### Band gap, mean nearest-neighbour distance and density in crystals of space group R-3m

For 10 crystals of space group R-3m, the table gives the band gap, mean nearest-neighbour distance and density as calculated with optB88-vdW in SIESTA.

| crystal | band gap (eV) | mean nearest-neighbour distance (Å) | density (g/cm³) |
|---|---|---|---|
| CuCl2 | 0.00 | 2.4580 | 3.7 |
| NiRu | 0.00 | 2.5929 | 10.6 |
| CoRu | 0.00 | 2.5801 | 10.7 |
| Ga4Te5Se | 0.00 | 2.8286 | 6.0 |
| FeCl2 | 0.00 | 2.4766 | 3.3 |
| Ti2PTe2 | 0.00 | 2.6259 | 5.6 |
| V2Ir3Ru3 | 0.00 | 2.7021 | 14.6 |
| RhRu | 0.00 | 2.7049 | 12.1 |
| ZnSnN2 | 0.29 | 2.2664 | 7.5 |
| Li5NCl2 | 2.12 | 2.2148 | 1.8 |

The mean nearest-neighbour distance is largest for Ga4Te5Se and smallest for Li5NCl2: 2.8286 Å against 2.2148 Å. Where the mean nearest-neighbour distance is larger, the band gap tends to be smaller.